For 14 sheets that contain selenium we calculated the energy above the bulk, electron affinity, layer spacing and mean nearest-neighbour distance with r2SCAN+D3(BJ) in VASP 6.6.1, and the results are gathered in the table below.

```
crystal         form  energy above the bulk (J/m²)  electron affinity (eV)  layer spacing (Å)  mean nearest-neighbour distance (Å)
PtSe2       3 layers                         0.455                   4.729              5.334                                2.510
AlSe        3 layers                         0.240                   3.446              5.617                                2.448
PtSnSe2S2   2 layers                         0.349                   4.806              5.785                                2.465
Hf3SeS5     2 layers                         0.340                   5.081              5.978                                2.548
SnSeS       3 layers                         0.307                   5.223              6.109                                2.624
HfSeS       3 layers                         0.337                   5.124              6.115                                2.577
Zr2HfTiSe8  2 layers                         0.371                   5.380              6.165                                2.627
GeSn2Se6    2 layers                         0.304                   5.524              6.204                                2.630
ZrHfSe4     2 layers                         0.353                   5.112              6.207                                2.669
SnSe2       3 layers                         0.304                   5.280              6.243                                2.709
HfTeSe      3 layers                         0.350                   4.796              6.527                                2.736
Mo2TeSe2S   2 layers                         0.425                   4.131              7.039                                2.492
BiSb3Se6    2 layers                         0.322                   4.900              9.735                                2.792
Sb6Te7Se2   2 layers                         0.323                   4.361             10.249                                2.913
```

Crystals with a larger layer spacing mostly have a larger mean nearest-neighbour distance as well, although the trend is not strict. The tendency does not hold for Mo2TeSe2S and Zr2HfTiSe8. Although the layer spacing of Mo2TeSe2S is larger (7.039 Å against 6.165 Å), its mean nearest-neighbour distance is smaller than that of Zr2HfTiSe8 (2.492 Å against 2.627 Å).